Calculated net spin moment per atom and density of states near the Fermi level of crystals of three elements

For 8 crystals of three elements I ran v2-sregTM calculations in VASP 6.6.1. The table shows the resulting net spin moment per atom and density of states near the Fermi level. The crystal structures come from a prior r2SCAN relaxation.

```json
[
  {"crystal": "Mn4In5Ni", "structure": "P4/mmm", "net moment per atom (μB)": 1.4, "DOS within 0.2 eV of the Fermi level (states/eV per atom)": 0.673},
  {"crystal": "Mn4Al5Ni", "structure": "P4/mmm", "net moment per atom (μB)": 1.0, "DOS within 0.2 eV of the Fermi level (states/eV per atom)": 0.486},
  {"crystal": "V2Zn5In", "structure": "C222", "net moment per atom (μB)": 0.6, "DOS within 0.2 eV of the Fermi level (states/eV per atom)": 0.406},
  {"crystal": "V2Zn5Al", "structure": "C222", "net moment per atom (μB)": 0.6, "DOS within 0.2 eV of the Fermi level (states/eV per atom)": 0.460},
  {"crystal": "V2Zn5Pt", "structure": "C222", "net moment per atom (μB)": 0.4, "DOS within 0.2 eV of the Fermi level (states/eV per atom)": 0.630},
  {"crystal": "TiAlAg2", "structure": "P4/mmm", "net moment per atom (μB)": 0.3, "DOS within 0.2 eV of the Fermi level (states/eV per atom)": 0.546},
  {"crystal": "TiAlCu2", "structure": "P4/mmm", "net moment per atom (μB)": 0.2, "DOS within 0.2 eV of the Fermi level (states/eV per atom)": 0.532},
  {"crystal": "TiGaO3", "structure": "R3c", "net moment per atom (μB)": 0.2, "DOS within 0.2 eV of the Fermi level (states/eV per atom)": 0.610}
]
```

Of all the entries, Mn4In5Ni comes out with the highest density of states near the Fermi level (0.673 states/eV per atom), while the lowest density of states near the Fermi level belongs to V2Zn5In (0.406 states/eV per atom). I can't see any clear relation between the net spin moment per atom and the density of states near the Fermi level in this table.